For 17 crystals of space group P-6m2, the table reports the density and volume per atom as calculated with PBE in VASP. The mean atomic mass does not come from the calculations. It follows from the formula.

\begin{tabular}{lrrr}
\hline
crystal & mean atomic mass (u) & density (g/cm³) & volume per atom (Å³) \\
\hline
Al2O3 & 20.39 & 3.0 & 11.5 \\
Cd3N2 & 73.05 & 7.4 & 16.5 \\
Cd2SnO3 & 65.25 & 6.6 & 16.5 \\
Pt2IrSi4 & 99.25 & 9.8 & 16.9 \\
Al3Pd & 46.84 & 4.5 & 17.3 \\
NaB4 & 13.25 & 1.3 & 17.4 \\
ZnGe3 & 70.82 & 6.1 & 19.1 \\
Zr2W & 122.10 & 10.0 & 20.3 \\
Ca2Ge3N & 52.01 & 4.2 & 20.6 \\
Zr2TeSe & 97.25 & 7.3 & 22.0 \\
Y2ScAs3 & 74.59 & 5.4 & 23.0 \\
MgCd2S3 & 57.55 & 4.1 & 23.2 \\
BaZrO3 & 55.31 & 3.8 & 24.0 \\
Ge3SbSe & 83.72 & 5.7 & 24.5 \\
CsZn4Mo & 81.73 & 5.0 & 27.3 \\
Tb3YPb & 154.58 & 7.2 & 35.5 \\
SrPrI & 118.48 & 4.8 & 41.2 \\
\hline
\end{tabular}

The table shows a tendency for the mean atomic mass to be higher when the density is higher. Cd3N2 runs against this trend. Its density is higher than that of SrPrI (7.4 g/cm³ against 4.8 g/cm³), yet its mean atomic mass is lower (73.05 u against 118.48 u). The atoms of SrPrI weigh more on average than those of Cd3N2, but they also occupy more space (41.2 Å³ against 16.5 Å³ per atom). This makes SrPrI the less dense crystal.